For 16 crystals that contain aluminium, the band gaps were calculated with HSE06@PBE using GPAW. The results are tabulated below. Before these calculations, the structures were relaxed with PBE. The mean atomic masses were derived from the formulas alone.

```
crystal        structure  band gap (eV)  mean atomic mass (u)
Al4AsP3             Amm2           2.06                    34
LuAl6GaO12            R3           6.61                    30
Sr3AlN3           P6_3/m           1.41                    47
InAlN2             P-4m2           2.07                    42
Al2Ga2InAs5           Cm           1.21                    68
AlGa2In3P6            Pm           1.69                    58
AlIn2P3             P3m1           1.77                    58
Al2Ga2InSbAs4         Cm           0.89                    73
SrAl2SnO6            R32           2.07                    36
La2YAl3O9           Cmmm           4.95                    39
Y3AlN4             P-43m           1.78                    44
ZrAl2PbO6            R32           3.67                    45
Zn2Al3GaO8            Cm           4.06                    29
Al3AsN2           Cmc2_1           2.71                    31
Al2AsP               R3m           2.10                    40
AlGa4Sb2P3            Cm           1.09                    64
```

Across the table, the band gap ranged from 0.89 eV for Al2Ga2InSbAs4 to 6.61 eV for LuAl6GaO12. Where the mean atomic mass was higher, the band gap was usually smaller. ZrAl2PbO6 (mean atomic mass 45 u, band gap 3.67 eV) and Al4AsP3 (mean atomic mass 34 u, band gap 2.06 eV) did not fit: the crystal with the higher mean atomic mass had the larger band gap. Some of the crystals here exist only on paper, and the calculations did not indicate which of them can be made.